## A look at distance to the site's neighbours and change in volume per atom in point defects in crystals that contain silicon

Here 10 point defects in crystals that contain silicon are set side by side by their distance to the site's neighbours and change in volume per atom. Every value was computed with MACE-MPA-0 using MACE.

| crystal | crystal structure | defect | mean distance to neighbours (Å) | change in volume (%) |
|---|---|---|---|---|
| Ru4Si3Ge | R3 | Co-doped, cell of 32 atoms | 2.68 | -1.01 |
| Ni3PdSi4 | Pm | 8.33% Pt | 2.62 | 1.65 |
| SiGe4Sn | P3m1 | Sb-doped, cell of 24 atoms | 2.67 | 2.35 |
| IrRuSi2 | P4/mmm | Ni-doped, cell of 32 atoms | 2.69 | -0.67 |
| Zn4Si3GeN8 | P-4 | B-doped, cell of 32 atoms | 1.69 | -3.68 |
| Si7SnC8 | Pm | 12.5% N | 1.95 | -0.98 |
| CoNiSi4 | R-3m | Sn-doped, cell of 24 atoms | 2.65 | 3.15 |
| Si2GeSn | P3m1 | 12.5% Ga | 2.52 | 0.87 |
| ScZnSi | P-6m2 | 25% Ti | 2.86 | -7.08 |
| TaIrSi | Pnma | Pt-doped, cell of 24 atoms | 2.45 | 0.11 |

Of all the crystals listed, Sn-doped CoNiSi4 has the largest change in volume per atom, namely 3.15 %, and ScZnSi with 25% Ti the smallest, namely -7.08 %. Knowing the distance to the site's neighbours of a crystal here says little about its change in volume per atom, as the two do not follow each other in any clear way. Close as Co-doped Ru4Si3Ge and Sn-doped CoNiSi4 are in distance to the site's neighbours (2.68 Å and 2.65 Å), they stand well apart in change in volume per atom: -1.01 % for Co-doped Ru4Si3Ge, 3.15 % for Sn-doped CoNiSi4.